Computed density, formation energy and mean nearest-neighbour distance of selected crystals that contain nickel

10 crystals that contain nickel are listed below with their density, formation energy and mean nearest-neighbour distance. All values were calculated with AM05 in VASP 6.6.1.

```
crystal         structure  density (g/cm³)  formation energy (eV/atom)  mean nearest-neighbour distance (Å)
MnCoNiPt             Pmmm           12.944                       -0.12                                 2.54
In2Ni3Ag           P6/mmm            8.674                        0.04                                 2.58
MnFeNiPt             Pmmm           12.581                       -0.10                                 2.56
MnNiSb       half-Heusler            7.962                       -0.17                                 2.52
ZnNiPd2            P4/mmm           10.728                       -0.28                                 2.57
Al4Ni3Cu2Pt          P3m1            7.401                       -0.42                                 2.39
HfNiSi       half-Heusler            9.446                       -0.85                                 2.47
NiAu                 R-3m           15.294                        0.17                                 2.64
Al4Ni3Pt               Pm            7.889                       -0.68                                 2.43
Hf2NiPtSi4             Pm           10.376                       -0.71                                 2.50
```

Where the mean nearest-neighbour distance is larger, the formation energy is usually higher too. ZnNiPd2 runs against this: its mean nearest-neighbour distance is larger than that of MnCoNiPt (2.57 Å against 2.54 Å), yet its formation energy is lower (-0.28 eV/atom against -0.12 eV/atom). The same holds for HfNiSi against Al4Ni3Cu2Pt: mean nearest-neighbour distance 2.47 Å against 2.39 Å, hence larger for HfNiSi, while the formation energy of HfNiSi (-0.85 eV/atom) is lower than the -0.42 eV/atom of Al4Ni3Cu2Pt. HfNiSi sits at the bottom in formation energy with -0.85 eV/atom. NiAu sits at the top with 0.17 eV/atom.